## Computed values for crystals of space group I-4m2 that contain arsenic: mean nearest-neighbour distances

The table below gives the mean nearest-neighbour distances of 7 crystals of space group I-4m2 that contain arsenic, calculated with MACE-MPA-0+D3(BJ) in MACE. The mean atomic mass is not a calculated result but follows from the formula.

<table>
<tr><th>crystal</th><th>mean atomic mass (u)</th><th>mean nearest-neighbour distance (Å)</th></tr>
<tr><td>Al2BAs2P</td><td>40.9</td><td>2.2509</td></tr>
<tr><td>Al3AsP2</td><td>36.3</td><td>2.3754</td></tr>
<tr><td>Ga5As2P3</td><td>59.1</td><td>2.3852</td></tr>
<tr><td>Ga2InAs3</td><td>79.8</td><td>2.5026</td></tr>
<tr><td>Al3Sb2As</td><td>66.6</td><td>2.5633</td></tr>
<tr><td>GaIn2As3</td><td>87.4</td><td>2.5699</td></tr>
<tr><td>In3AsP2</td><td>80.2</td><td>2.5792</td></tr>
</table>

At 2.5792 Å, the mean nearest-neighbour distance of In3AsP2 is the largest in the table. The mean nearest-neighbour distance of Al2BAs2P, at 2.2509 Å, is the smallest. The mean atomic masses and mean nearest-neighbour distances broadly rise together: crystals with a higher mean atomic mass mostly show a larger mean nearest-neighbour distance. One departure from the tendency involves Al2BAs2P and Al3AsP2. Although Al2BAs2P has the higher mean atomic mass of the two, at 40.9 u against 36.3 u, its mean nearest-neighbour distance of 2.2509 Å is smaller than the 2.3754 Å of Al3AsP2.